Each row of the table below is one of 11 crystals of space group Pnma. The columns give the transverse speed of sound, bulk modulus and maximum zone-centre phonon frequency without LO shift, which we calculated with MACE-MPA-0 in MACE.

```
crystal,transverse speed of sound (km/s),bulk modulus (GPa),"max. phonon at Γ, no LO shift (cm⁻¹)"
V3C2,4.627,320,568.7
HfTaSi,2.863,183,366.4
MgRuO3,3.208,180,568.9
MnCo2B,3.522,179,609.1
TiTaSi,3.284,176,400.8
MgHfO3,3.595,171,746.5
ZrTaSi,3.263,163,356.2
Y2ZrO5,3.333,115,741.9
LiMgP,3.936,57,405.6
MnAsS,1.499,28,290.7
TlSbS3,1.249,18,276.2
```

Of all the crystals, MgHfO3 had the highest maximum zone-centre phonon frequency without LO shift (746.5 cm⁻¹), while TlSbS3 had the lowest (276.2 cm⁻¹). The transverse speed of sound and the maximum zone-centre phonon frequency without LO shift tended to move together. Crystals whose transverse speed of sound was higher mostly had a maximum zone-centre phonon frequency without LO shift that was higher. The trend did not hold for every pair. V3C2 had the higher transverse speed of sound (4.627 km/s against 3.333 km/s), yet its maximum zone-centre phonon frequency without LO shift (568.7 cm⁻¹) was lower than that of Y2ZrO5 (741.9 cm⁻¹).